Below are calculated values for 8 crystals that contain molybdenum. The table gives the basal-plane thermal expansion coefficient at 300 K and entropy at 298 K, computed with PET-OMAD-S in UPET. The mean atomic mass comes from the formula, not from the calculations.

```
crystal	structure	mean atomic mass (u)	basal-plane thermal expansion coefficient at 300 K (×10⁻⁶/K)	entropy at 298 K (J/(K·mol of atoms))
ZrMoN2	P-6m2	53.8	14.6	19.09
NiRu2Mo	P-6m2	89.2	7.9	31.32
WMoSi4	P4/mmm	65.4	7.4	21.24
ZrMoC2	P-6m2	52.8	6.8	16.32
TiMoN2	P-6m2	43.0	5.5	14.02
WMo	P4/nmm	139.9	5.2	31.19
W2Mo	I4/mmm	154.5	5.2	32.04
MoB2	P6_3/mmc	39.2	4.9	12.21
```

No clear link between the entropy at 298 K and the basal-plane thermal expansion coefficient at 300 K appears in these results. At the top of the range in basal-plane thermal expansion coefficient at 300 K is ZrMoN2, with 14.6 ×10⁻⁶/K. At the bottom is MoB2, with 4.9 ×10⁻⁶/K.